## Results: maximum gap near the Fermi level and maximum atomic spin moment of point defects in crystals that contain oxygen

The table below lists the maximum gap near the Fermi level and maximum atomic spin moment of 14 point defects in crystals that contain oxygen, all calculated with WC in SIESTA 5.4.2. Before these calculations, all structures had been relaxed using PBEsol.

| crystal | crystal structure | defect | max. gap near the Fermi level (eV) | max. spin moment of an atom (μB) |
|---|---|---|---|---|
| ScAlO3 | R3 | Mn-doped, cell of 40 atoms | 1.34 | 3.5 |
| LiAlO2 | P4_12_12 | Co-doped, cell of 32 atoms | 1.48 | 2.8 |
| Ba2TiMnO6 | Fm-3m | Pb-doped, cell of 40 atoms | 0.92 | 2.5 |
| CaTi4P6O24 | R-3 | Ti interstitial, cell of 36 atoms | 2.86 | 1.6 |
| HfO2 | P4_2/mnm | C-doped, cell of 24 atoms | 1.21 | 1.4 |
| ZrHfSi2O8 | I-4m2 | Si vacancy (site 1 of 2), cell of 35 atoms | 3.65 | 0.8 |
| SnSiO4 | C222_1 | P-doped, cell of 24 atoms | 1.18 | 0.8 |
| Si2N2O | Cmc2_1 | Si vacancy, cell of 29 atoms | 4.36 | 0.8 |
| LuAl3O6 | R3 | Al vacancy (site 2 of 3), cell of 39 atoms | 4.98 | 0.4 |
| ZnHgO2 | P3m1 | P-doped, cell of 36 atoms | 0.27 | 0.3 |
| GeO2 | P3_221 | 16.7% Bi | 2.25 | 0.3 |
| AlCuO2 | R-3m | Cd-doped, cell of 28 atoms | 1.90 | 0.1 |
| Y2O3 | Ia-3 | Li interstitial, cell of 41 atoms | 3.77 | 0.1 |
| Cs6CuAuO2 | P-6m2 | O vacancy, cell of 29 atoms | 1.37 | 0.0 |

The maximum atomic spin moment ranges from 0.0 μB for the O vacancy in Cs6CuAuO2 up to 3.5 μB for Mn-doped ScAlO3. There is no clear trend linking the maximum atomic spin moment to the maximum gap near the Fermi level in this set.